Crystals that contain titanium: mean nearest-neighbour distance and density

The table lists the mean nearest-neighbour distance and density of 7 crystals that contain titanium, calculated with SOGGA in VASP 6.6.1. The mean atomic mass in the table follows from the formula rather than from the calculations.

| crystal | structure | mean nearest-neighbour distance (Å) | density (g/cm³) | mean atomic mass (u) |
|---|---|---|---|---|
| TiO2 | I4_1/amd | 1.9277 | 3.914 | 26.6 |
| TiSi2 | Fddd | 2.5180 | 4.220 | 34.7 |
| TiTaSi4 | F222 | 2.5268 | 6.779 | 56.9 |
| Zr4Ti4CdAg3 | I4mm | 2.8223 | 7.377 | 82.7 |
| Zr4Ti4Ag3Au | I4mm | 2.8102 | 8.130 | 89.7 |
| Hf5TiSi4 | P4/m | 2.5777 | 10.231 | 105.3 |
| Ti2Co3PtIr2 | C2/m | 2.5992 | 13.901 | 106.5 |

Of all entries, Ti2Co3PtIr2 has the highest density, at 13.901 g/cm³, and TiO2 the lowest density, at 3.914 g/cm³. The mean atomic mass and the density put the crystals in one and the same order.